Table: effective electron mass and band gap of crystals that contain oxygen

I've put the effective electron mass and band gap of 12 crystals that contain oxygen into the table below. The figures come from PBE calculations run in Quantum ESPRESSO 7.5. The mean atomic masses come straight from the chemical formulae rather than from the calculations.

| crystal | structure | mean atomic mass (u) | electron mass (mₑ) | band gap (eV) |
|---|---|---|---|---|
| Li2HClO | Pnma | 13.27 | 0.6 | 5.2 |
| NaLiB2O4 | C2 | 14.44 | 0.6 | 6.7 |
| SiCO4 | F222 | 17.35 | 0.6 | 6.3 |
| SiP2O7 | P6_3/m | 20.20 | 0.5 | 5.8 |
| MgTiO3 | cubic perovskite | 24.03 | 0.3 | 1.7 |
| ZnH2SeO5 | C2/c | 25.15 | 0.5 | 2.8 |
| Al2GaInO6 | P-6m2 | 33.45 | 0.3 | 1.9 |
| MgZn5O6 | P-3m1 | 37.27 | 0.2 | 1.1 |
| Zn3Ga2O6 | R3m | 39.23 | 0.2 | 0.9 |
| AlGa4In3O12 | P-3m1 | 42.12 | 0.2 | 1.6 |
| ZrHfGe2O8 | Cm | 45.25 | 0.6 | 2.8 |
| ZrHfPb2O6 | I4mm | 78.01 | 0.3 | 2.3 |

Broadly, the larger the band gap, the larger the effective electron mass, though the rule is not strict. Take SiP2O7 and ZrHfGe2O8, which do not fit: the band gap of SiP2O7 is larger (5.8 eV, against 2.8 eV for ZrHfGe2O8), whilst its effective electron mass is smaller (0.5 mₑ, against 0.6 mₑ).